The table below lists the defect formation energy and gap between filled and empty levels of 7 point defects in crystals that contain sulfur, calculated with r2SCAN+D3(BJ) in GPAW 26.7.0.

| crystal | crystal structure | defect | defect formation energy (eV) | gap between filled and empty levels (eV) |
|---|---|---|---|---|
| Sn4SeS7 | Cm | O interstitial, cell of 25 atoms | −0.4 | 0.93 |
| Ga4Se3S | P3m1 | S-on-Se antisite (site 4 of 6), cell of 48 atoms | −0.3 | 1.46 |
| ZrHfS4 | P2/m | Zr-on-Hf antisite, cell of 24 atoms | 0.0 | 1.19 |
| Ga8Se5S3 | P3m1 | Se-on-S antisite (site 1 of 3), cell of 48 atoms | 0.2 | 1.56 |
| Bi2Sb2Te3S3 | R3m | Te-on-S antisite (site 3 of 3), cell of 30 atoms | 0.4 | 0.48 |
| HfSnS4 | P-3m1 | Sn-on-Hf antisite, cell of 24 atoms | 4.4 | 0.43 |
| Hf2SnS6 | P-3m1 | Sn-on-S antisite (site 3 of 3), cell of 36 atoms | 4.6 | 0.00 |

A higher defect formation energy tends to go with a smaller gap between filled and empty levels, although the relation is not strict. The tendency does not hold for the Se-on-S antisite in Ga8Se5S3 and the O interstitial in Sn4SeS7: the Se-on-S antisite in Ga8Se5S3 has the higher defect formation energy of the two, 0.2 eV against −0.4 eV, but its gap between filled and empty levels, 1.56 eV, is larger than that of the O interstitial in Sn4SeS7, 0.93 eV.

At 1.56 eV, the Se-on-S antisite in Ga8Se5S3 has the largest gap between filled and empty levels in the table, and the Sn-on-S antisite in Hf2SnS6, at 0.00 eV, has the smallest. Taken as a group, the 3 crystals that contain selenium average 1.32 eV in gap between filled and empty levels. The others average 0.53 eV.

Defect energies here are for neutral defects, with atoms exchanged with the pure elements.